Crystals of the NiAs type: volume per atom, minimum optical phonon frequency, maximum zone-centre phonon frequency without LO shift and lattice parameter c

The table lists volume per atom, minimum optical phonon frequency, maximum zone-centre phonon frequency without LO shift and lattice parameter c for 17 crystals of the NiAs type, calculated with MACE-MPA-0 in MACE.

| crystal | volume per atom (Å³) | min. optical phonon at Γ (cm⁻¹) | max. phonon at Γ, no LO shift (cm⁻¹) | c (Å) |
|---|---|---|---|---|
| SmGd | 33.15 | 42 | 76 | 11.609 |
| InSn | 29.70 | 62 | 116 | 6.964 |
| KI | 46.97 | 42 | 129 | 8.698 |
| RhTe | 20.61 | 56 | 156 | 5.692 |
| PtSb | 21.47 | 49 | 156 | 5.554 |
| CuBi | 21.69 | 44 | 164 | 5.159 |
| NiBi | 19.94 | 87 | 184 | 5.298 |
| NiTe | 18.74 | 83 | 195 | 5.347 |
| ZrTe | 24.01 | 128 | 202 | 7.672 |
| FeSb | 17.69 | 103 | 203 | 5.148 |
| ZrSe | 20.14 | 134 | 226 | 7.328 |
| CoTe | 17.68 | 69 | 228 | 5.310 |
| NiSb | 17.75 | 121 | 245 | 5.168 |
| TiCu | 16.65 | 95 | 276 | 4.741 |
| WN | 9.94 | 117 | 597 | 5.783 |
| CoB | 8.16 | 239 | 736 | 3.648 |
| LiB | 10.84 | 126 | 1175 | 3.097 |

Crystals with a larger lattice parameter c mostly have a larger volume per atom as well. Compare WN (lattice parameter c 5.783 Å, volume per atom 9.94 Å³) with CuBi (lattice parameter c 5.159 Å, volume per atom 21.69 Å³). Here the crystal with the larger lattice parameter c has the smaller volume per atom. The largest value of lattice parameter c is found for SmGd, the smallest for LiB. The two values are 11.609 Å and 3.097 Å.